**Table of crystals of space group P6_3mc that contain oxygen with volume per atom and minimum direct gap**

Here are 11 crystals of space group P6_3mc that contain oxygen with their volume per atom and minimum direct gap. These values come from r2SCAN calculations run in the unnamed code.

| crystal | volume per atom (Å³) | minimum direct gap (eV) |
|---|---|---|
| CaInAsO | 21.3 | 1.30 |
| SrPbO3 | 18.6 | 1.88 |
| SrNiO3 | 12.0 | 1.92 |
| CaGaAsO | 18.9 | 2.20 |
| YAlCO | 13.4 | 2.50 |
| GeSnO4 | 24.4 | 2.89 |
| YGaCO | 13.7 | 2.94 |
| CaAlAsO | 18.5 | 2.96 |
| CdHClO | 15.1 | 3.12 |
| La4MgS6O | 22.4 | 3.27 |
| SiGeO4 | 18.7 | 5.13 |

In this table I can't see any clear relation between volume per atom and minimum direct gap. Take CaAlAsO 18.5 Å³, CaGaAsO 18.9 Å³, CaInAsO 21.3 Å³. Only one element changes, moving down the periodic table, and the volume per atom goes up at each step.